Point defects in crystals that contain hafnium: calculated density of states near the Fermi level, distance to the site's neighbours and change in volume per atom

The table below lists the density of states near the Fermi level, distance to the site's neighbours and change in volume per atom of 9 point defects in crystals that contain hafnium, all calculated with PBE in CP2K.

| crystal | crystal structure | defect | DOS within 0.4 eV of the Fermi level (states/eV per atom) | mean distance to neighbours (Å) | change in volume (%) |
|---|---|---|---|---|---|
| ZrHfAl4C5 | R3m | 20% N | 0.1 | 2.061 | −2.27 |
| HfC | I4/mmm | 25% N, +1% biaxial strain in the (001) plane | 0.2 | 2.320 | −0.76 |
| Zr2Hf3C5 | R-3m | 6.67% N | 0.2 | 2.347 | −0.44 |
| ZrHf2TiN4 | P2/m | 12.5% O | 0.3 | 2.355 | 0.67 |
| ZrHfTi2Si4 | Pm | 25% As | 0.5 | 2.708 | 2.12 |
| Hf4Co7Ge6 | Im-3m | 12.5% Zr | 0.5 | 2.812 | 0.26 |
| HfCrFe2 | P4/mmm | 25% Zr | 1.2 | 2.821 | 0.33 |
| YHfC4 | Pmmm | 25% Ca | 0.2 | 2.833 | 0.77 |
| HfFe2 | cubic Laves | 25% Zr | 0.7 | 2.941 | 0.45 |

- The change in volume per atom and the distance to the site's neighbours broadly rise together: a larger change in volume per atom usually comes with a larger distance to the site's neighbours.
- ZrHfTi2Si4 with 25% As and HfFe2 with 25% Zr run against this tendency. Although the change in volume per atom of ZrHfTi2Si4 with 25% As is larger, 2.12 % as against 0.45 %, its distance to the site's neighbours (2.708 Å) is smaller than that of HfFe2 with 25% Zr (2.941 Å).
- ZrHf2TiN4 with 12.5% O likewise breaks the pattern when set beside Hf4Co7Ge6 with 12.5% Zr. With 0.67 %, its change in volume per atom is larger than the 0.26 % of Hf4Co7Ge6 with 12.5% Zr, but its distance to the site's neighbours (2.355 Å) is smaller than that of Hf4Co7Ge6 with 12.5% Zr (2.812 Å).
- The mean change in volume per atom is −0.68 % among the 4 crystals that contain carbon and 0.77 % among those that do not.
- The change in volume per atom is largest for ZrHfTi2Si4 with 25% As (2.12 %) and smallest for ZrHfAl4C5 with 20% N (−2.27 %).